## Calculated mean nearest-neighbour distance, minimum direct gap, density and formation energy of crystals of space group R3m

Each row of the table is one of 15 crystals of space group R3m, with its mean nearest-neighbour distance, minimum direct gap, density and formation energy as obtained from PBEsol+D3 calculations in SIESTA.

```
crystal    mean nearest-neighbour distance (Å)  minimum direct gap (eV)  density (g/cm³)  formation energy (eV/atom)
InBiTeSe2                                2.850                     1.06            7.404                     -0.3813
AgBiPCl                                  2.714                     1.29            7.098                     -0.2595
Al4Se3S                                  2.425                     2.20            3.297                     -0.7478
Al2O3                                    1.863                     4.17            3.741                     -3.0637
ZnSiN2                                   1.776                     0.88            4.882                     -0.8787
Al4SbAsP2                                2.418                     0.75            3.311                     -0.3746
MgZn7O8                                  1.961                     0.96            5.435                     -1.7753
Mg2Zn3O5                                 1.966                     1.47            4.583                     -2.0234
BiSbTeSe2                                2.913                     0.27            7.269                     -0.2614
MgGaInO4                                 1.991                     2.11            5.506                     -2.1643
Al2SeS                                   2.389                     2.36            3.008                     -0.8198
NaHO                                     1.386                     3.49            2.324                     -1.4454
InSbTeSe2                                2.823                     0.85            6.544                     -0.3316
In2SeS                                   2.593                     0.43            5.234                     -0.5794
MgZnSe2                                  2.473                     1.81            4.266                     -0.8830
```

At -0.2595 eV/atom, the formation energy of AgBiPCl is the highest in this set, while Al2O3 has the lowest formation energy, -3.0637 eV/atom. As a general tendency, the mean nearest-neighbour distance and the formation energy rise together: crystals whose mean nearest-neighbour distance is larger usually have a higher formation energy. This does not hold for MgGaInO4 and ZnSiN2. Although MgGaInO4 has the larger mean nearest-neighbour distance of the two (1.991 Å against 1.776 Å), its formation energy is lower, at -2.1643 eV/atom against -0.8787 eV/atom. Likewise, InBiTeSe2 has a larger mean nearest-neighbour distance than AgBiPCl (2.850 Å and 2.714 Å), while its formation energy is lower than that of AgBiPCl (-0.3813 eV/atom and -0.2595 eV/atom). If only the 5 crystals that contain oxygen are considered, the mean formation energy is -2.0944 eV/atom. The remaining crystals give a mean of -0.5517 eV/atom.